### Effective electron mass and band gap of crystals of three elements

Below are 9 crystals of three elements. Their effective electron mass and band gap come from calculations with LDA in SIESTA 5.4.2. Before these calculations, the structures had been relaxed with a different method, PBE+D3(BJ). The column with the mean atomic mass needs no calculation. The formula is enough to find it.

| crystal | structure | electron mass (mₑ) | band gap (eV) | mean atomic mass (u) |
|---|---|---|---|---|
| InB5N6 | R32 | 0.97 | 3.1 | 21.08 |
| SiSeS | Pban | 1.38 | 1.8 | 46.37 |
| Ta2Mo2O11 | R-3m | 0.66 | 2.4 | 48.65 |
| Mo2SeS3 | P3m1 | 0.56 | 0.6 | 61.18 |
| Sn4SeS7 | P3m1 | 0.35 | 0.7 | 64.85 |
| Hf4SeS7 | P3m1 | 0.48 | 0.6 | 84.78 |
| SnPbP2 | R3m | 0.37 | 0.4 | 96.96 |
| W2TeS3 | Imm2 | 0.43 | 0.7 | 98.58 |
| W4Se5S3 | P3m1 | 0.50 | 0.7 | 102.20 |

In most cases, a higher mean atomic mass goes with a smaller effective electron mass. There may be exceptions. Compare W4Se5S3 with Sn4SeS7. The mean atomic mass is higher for W4Se5S3 (102.20 u) than for Sn4SeS7 (64.85 u). But the effective electron mass of W4Se5S3 (0.50 mₑ) is larger than that of Sn4SeS7 (0.35 mₑ).